Using CP2K 2026.2, I obtained the ionisation energy and band gap of 7 films with (11-20) faces at the PBEsol level. These calculated values are listed in the table. I took the crystal structures from earlier relaxations performed with LDA.

```
crystal           crystal structure   film  ionisation energy (eV)  band gap (eV)
InBP2(11-20)                    R3m  5.4 Å                     4.3           0.22
YScAlN3(11-20)                 P3m1  6.3 Å                     3.4           1.30
Pb3TeSeS(11-20)                P3m1  4.3 Å                     4.7           1.46
InGaZnO4(11-20)                 R3m  6.6 Å                     6.3           1.64
Al3GaAsP3(11-20)                R3m  3.9 Å                     5.9           2.01
LiNbO3(11-20)                   R3c  7.6 Å                     7.3           2.68
Sr2CaF6(11-20)                P-3m1  3.9 Å                     7.1           6.12
```

I find the highest ionisation energy for LiNbO3(11-20) (7.3 eV) and the lowest ionisation energy for YScAlN3(11-20) (3.4 eV). As a rule, though not without exception, a crystal with a larger band gap also has a higher ionisation energy here. An exception is YScAlN3(11-20): its band gap of 1.30 eV is larger than that of InBP2(11-20) (0.22 eV), but its ionisation energy is lower, 3.4 eV compared with 4.3 eV.